**Maximum atomic spin moments for a set of crystals of space group Cmmm that contain fluorine**

This table holds calculated maximum atomic spin moments for 6 crystals of space group Cmmm that contain fluorine. The calculations were done in VASP at the PBEsol+U level. We took the crystal structures from an earlier relaxation with PBEsol. The mean atomic mass column needs no calculation, since it follows from the formula alone.

```
crystal   max. spin moment of an atom (μB)  mean atomic mass (u)
CdCoF4                                 2.8                 41.22
MnNiF4                                 4.7                 31.60
MnNF                                   3.8                 29.31
MnCrN2F2                               3.7                 28.82
CrNF                                   2.8                 28.33
Mg3FeF8                                3.8                 23.40
```

Sorting the crystals by maximum atomic spin moment does not bring the mean atomic mass into any recognisable order. If we separate the 3 crystals that contain manganese from the rest, their mean maximum atomic spin moment is 4.1 μB, against 3.1 μB for the rest.